We calculated the mean nearest-neighbour distance and band gap of 9 crystals that contain lithium with PBE+D3(BJ), using the unnamed plane-wave code. The table collects the results. The column with the mean atomic mass needs no calculation. The formula fixes it. Band gaps calculated with PBE+D3(BJ) are usually smaller than measured ones. These results say nothing about whether every crystal here can actually be made. Some exist only on paper.

| crystal | structure | mean atomic mass (u) | mean nearest-neighbour distance (Å) | band gap (eV) |
|---|---|---|---|---|
| LiTa2O5 | Pmmn | 56.1 | 1.958 | 0.000 |
| LiNb2O5 | Pmmn | 34.1 | 1.913 | 0.000 |
| Li2Nb4O11 | C2/m | 33.0 | 1.842 | 2.701 |
| Li3AgAuH5 | Imm2 | 33.1 | 1.826 | 0.532 |
| LiInI4 | R-3m | 104.9 | 2.978 | 0.000 |
| LiH3CS3 | Pna2_1 | 14.8 | 1.508 | 2.410 |
| LiGeH3O3 | Pna2_1 | 16.3 | 1.410 | 3.564 |
| Li2Ga2TeSe3 | P3m1 | 64.7 | 2.477 | 0.000 |
| LiSiH3O3 | Pna2_1 | 10.8 | 1.369 | 4.636 |

The mean nearest-neighbour distance of Li2Nb4O11 is 1.842 Å, that of Li3AgAuH5 1.826 Å, close to each other. Yet the band gap is 2.701 eV for Li2Nb4O11 and 0.532 eV for Li3AgAuH5. Crystals with a larger mean nearest-neighbour distance mostly have a smaller band gap. Li2Nb4O11 and Li3AgAuH5 go against this. Li2Nb4O11 has the larger mean nearest-neighbour distance, 1.842 Å to 1.826 Å, while its band gap of 2.701 eV is larger than the 0.532 eV of Li3AgAuH5.